Results for lattice parameter a and bulk modulus of crystals of space group Pmm2 that contain sulfur

Calculated values of the lattice parameter a and bulk modulus are given below for 9 crystals of space group Pmm2 that contain sulfur. They were obtained with PBE, using VASP.

```
crystal      a (Å)  bulk modulus (GPa)
CdHg3Te3S     4.59                36.9
CdHgTeS       4.47                42.3
ZnCd3Te2SeS   4.39                43.6
CdHgSeS       4.31                47.5
Cd2Hg2SeS3    4.27                49.6
SnPbSeS       4.25                40.4
MgCdSeS       4.21                49.6
ZnCdHg2SeS3   4.16                52.4
ScCuSO        3.74                90.0
```

As a rule, though not without exceptions, the crystals with the larger lattice parameters a are those with the lower bulk moduli. An exception is provided by ZnCd3Te2SeS and SnPbSeS. The lattice parameter a is larger for ZnCd3Te2SeS, at 4.39 Å compared with 4.25 Å, yet the bulk modulus of ZnCd3Te2SeS is higher, at 43.6 GPa compared with 40.4 GPa. Of the crystals listed, 3 contain tellurium. Their mean bulk modulus is 40.9 GPa, against 54.9 GPa for the others. At one end of the range lies ScCuSO, with a bulk modulus of 90.0 GPa, and at the other end lies CdHg3Te3S, with a bulk modulus of 36.9 GPa.